### Crystals of space group R-3m that contain aluminium compared by mean nearest-neighbour distances

Calculations with MACE-MPA-0 in MACE provided the mean nearest-neighbour distances of 11 crystals of space group R-3m that contain aluminium, which are summarized in the table below. Note on the table: the mean atomic mass follows from the formula and is not an output of the calculations.

| crystal | mean nearest-neighbour distance (Å) | mean atomic mass (u) |
|---|---|---|
| AlTl | 3.1976 | 115.68 |
| NbAl | 2.9090 | 59.94 |
| Nb3Al | 2.8088 | 76.43 |
| Li3Al2 | 2.7148 | 14.96 |
| AlCu4 | 2.5664 | 56.23 |
| Al2Ni3Cu3 | 2.4400 | 52.59 |
| Y3AlN4 | 2.3406 | 43.72 |
| Al6P2C3 | 2.0950 | 23.62 |
| GaAl3N4 | 2.0483 | 25.84 |
| Zn2AlGa3O8 | 1.9724 | 35.35 |
| Al2FeB6 | 1.9073 | 19.41 |

The largest mean nearest-neighbour distance in the table belongs to AlTl, at 3.1976 Å, and the smallest to Al2FeB6, at 1.9073 Å. There is a general tendency for the mean nearest-neighbour distance to be larger in crystals whose mean atomic mass is higher. Not every pair follows the rule. For Zn2AlGa3O8 the mean atomic mass is 35.35 u and for Li3Al2 it is 14.96 u, yet the mean nearest-neighbour distance of Zn2AlGa3O8 (1.9724 Å) is smaller than that of Li3Al2 (2.7148 Å).